The table lists the formation energy and volume per atom of 16 crystals that contain nitrogen, calculated with PBEsol in VASP.

| crystal | structure | formation energy (eV/atom) | volume per atom (Å³) |
|---|---|---|---|
| HfTi6N7 | I4/mmm | −1.940 | 9.662 |
| HfTi2Nb2N5 | R3m | −1.656 | 10.201 |
| HfTi2Nb3N6 | C2/m | −1.597 | 10.272 |
| Y2Sc3InN6 | Cm | −1.592 | 12.506 |
| TaV7N8 | Fmm2 | −1.377 | 8.685 |
| Sc2Al2InN5 | C2/m | −1.245 | 10.382 |
| La4C2N5 | C2/m | −1.167 | 14.109 |
| ZrZnN2 | P3m1 | −1.053 | 12.098 |
| CaLiN | Pnma | −0.742 | 13.961 |
| Ca2CdC3N6 | C2/m | −0.622 | 13.857 |
| Al7As2P3N2 | Cm | −0.603 | 17.457 |
| TaW2N3 | Immm | −0.328 | 10.191 |
| GaIn5N6 | P-4m2 | −0.094 | 14.761 |
| AlIn4N5 | R-3m | −0.087 | 11.716 |
| Cd3WN4 | Pmn2_1 | −0.030 | 15.170 |
| AlIn7Sb2N6 | Pm | 0.034 | 18.950 |

A larger volume per atom is, for the most part, accompanied by a higher formation energy. Y2Sc3InN6 and TaW2N3 go against this tendency: Y2Sc3InN6 has the larger volume per atom of the two (12.506 Å³ against 10.191 Å³), yet its formation energy, −1.592 eV/atom, is lower than that of TaW2N3, −0.328 eV/atom. Although the volume per atom of Sc2Al2InN5 (10.382 Å³) is close to that of TaW2N3 (10.191 Å³), their formation energies differ clearly, at −1.245 eV/atom and −0.328 eV/atom.